Table: transverse speed of sound, maximum zone-centre phonon frequency without LO shift, bulk modulus and longitudinal speed of sound of crystals that contain oxygen

The table below lists the transverse speed of sound, maximum zone-centre phonon frequency without LO shift, bulk modulus and longitudinal speed of sound of 11 crystals that contain oxygen, all calculated with SevenNet-0 in SevenNet 0.13.0.

<table>
<tr><th>crystal</th><th>structure</th><th>transverse speed of sound (km/s)</th><th>max. phonon at Γ, no LO shift (cm⁻¹)</th><th>bulk modulus (GPa)</th><th>longitudinal speed of sound (km/s)</th></tr>
<tr><td>Ce2InO2</td><td>I4/mmm</td><td>2.332</td><td>356</td><td>72.60</td><td>4.250</td></tr>
<tr><td>La2Cu2PbO6</td><td>I4/mmm</td><td>2.150</td><td>546</td><td>128.26</td><td>4.770</td></tr>
<tr><td>InFeO3</td><td>R32</td><td>3.073</td><td>581</td><td>165.10</td><td>6.306</td></tr>
<tr><td>Ba2NbFeO6</td><td>Amm2</td><td>3.210</td><td>644</td><td>120.26</td><td>5.774</td></tr>
<tr><td>Ba2TiPbO6</td><td>Fm-3m</td><td>3.127</td><td>644</td><td>112.52</td><td>5.379</td></tr>
<tr><td>LuAl3O6</td><td>R3</td><td>4.034</td><td>717</td><td>189.61</td><td>7.301</td></tr>
<tr><td>BaSrZr2O6</td><td>Pmm2</td><td>3.679</td><td>734</td><td>143.74</td><td>6.638</td></tr>
<tr><td>HfGeO4</td><td>P4/nbm</td><td>2.893</td><td>768</td><td>236.89</td><td>6.282</td></tr>
<tr><td>GeO2</td><td>rutile</td><td>4.399</td><td>776</td><td>195.79</td><td>7.666</td></tr>
<tr><td>ZrHfGe2O8</td><td>C222</td><td>2.952</td><td>838</td><td>166.26</td><td>6.327</td></tr>
<tr><td>ZrHfGe2O8</td><td>I-4m2</td><td>3.572</td><td>847</td><td>192.82</td><td>6.922</td></tr>
</table>

Of the crystals in the table, ZrHfGe2O8 (I-4m2) had the highest maximum zone-centre phonon frequency without LO shift (847 cm⁻¹) and Ce2InO2 the lowest maximum zone-centre phonon frequency without LO shift (356 cm⁻¹). A higher maximum zone-centre phonon frequency without LO shift tended to go with a higher bulk modulus in this table.

Ba2TiPbO6 and La2Cu2PbO6 were one exception. Although Ba2TiPbO6 had the higher maximum zone-centre phonon frequency without LO shift (644 cm⁻¹, against 546 cm⁻¹ for La2Cu2PbO6), its bulk modulus of 112.52 GPa was lower than the 128.26 GPa of La2Cu2PbO6. Averaged over the 4 crystals that contain germanium, the maximum zone-centre phonon frequency without LO shift was 807 cm⁻¹, against 603 cm⁻¹ for the rest.